Calculations with PBE in CP2K 2026.2 gave the mean nearest-neighbour distance and density listed here. The table holds 11 crystals of four elements. Unlike the other columns, the mean atomic mass is not computed. The formula gives it.

```
crystal     structure  mean nearest-neighbour distance (Å)  density (g/cm³)  mean atomic mass (u)
NaSbSeS           R3m                                2.862            4.248                  63.9
KYHf2Se6         Amm2                                2.720            5.544                  95.9
AlCuAgPt         Pmmm                                2.670           10.973                  98.4
Zr2Ge2TeO        P4mm                                2.648            6.821                  78.6
Ga2InSbAs2       Imm2                                2.562            5.214                  87.6
YNbSe2O2        P-4m2                                2.386            5.316                  62.0
NaTaSO2        P4/mmm                                2.232            5.779                  53.6
CdGeAsN          P3m1                                2.118            5.599                  68.5
Cr2WMoN2         P4mm                                2.051           10.661                  68.6
TaZnSbO6        F-43m                                2.049            6.298                  51.6
MgZnFeH6        F-43m                                1.711            3.902                  16.8
```

- There is a tendency here. A higher mean atomic mass mostly means a larger mean nearest-neighbour distance.
- Compare Ga2InSbAs2 with NaSbSeS. Ga2InSbAs2 has the higher mean atomic mass: 87.6 u against 63.9 u. Its mean nearest-neighbour distance is smaller, though: 2.562 Å against 2.862 Å.
- Compare also Cr2WMoN2 with YNbSe2O2. The mean atomic mass is higher for Cr2WMoN2 (68.6 u) than for YNbSe2O2 (62.0 u). The mean nearest-neighbour distance of Cr2WMoN2 (2.051 Å) is nevertheless smaller than that of YNbSe2O2 (2.386 Å).
- NaSbSeS has the largest mean nearest-neighbour distance, at 2.862 Å. MgZnFeH6 has the smallest, at 1.711 Å.